**Crystals of space group C2/m, calculated band gaps**

Listed below are 12 crystals of space group C2/m with their band gaps, as computed with PBEsol in Quantum ESPRESSO. These calculations used structures relaxed in advance with LDA. The mean atomic mass is not a result of the calculations. It follows from the chemical formula.

| crystal | band gap (eV) | mean atomic mass (u) |
|---|---|---|
| LiNbO3 | 3.529 | 29.6 |
| TaW5N6 | 0.000 | 98.7 |
| ScInN2 | 1.752 | 46.9 |
| LaScO3 | 3.167 | 46.4 |
| TaMo5N6 | 0.000 | 62.1 |
| ScAlN2 | 0.749 | 25.0 |
| Co3Pd2PtO6 | 0.000 | 56.7 |
| Ga2O3 | 2.478 | 37.5 |
| ScInCu2O4 | 1.217 | 43.9 |
| Mn2Fe3 | 0.000 | 55.5 |
| Sc3GaIn2N6 | 0.588 | 43.2 |
| AlInCu2O4 | 1.002 | 41.6 |

The mean atomic mass of ScInN2 (46.9 u) is close to that of LaScO3 (46.4 u). Their band gap, however, differs clearly, at 1.752 eV and 3.167 eV. Crystals with a higher mean atomic mass generally have a smaller band gap. Contrary to this tendency, the band gap of LaScO3 (3.167 eV) is larger than that of ScAlN2 (0.749 eV), even though the mean atomic mass of LaScO3 (46.4 u) is higher than that of ScAlN2 (25.0 u). The mean band gap is 1.899 eV for the 6 crystals that contain oxygen and 0.515 eV for the rest.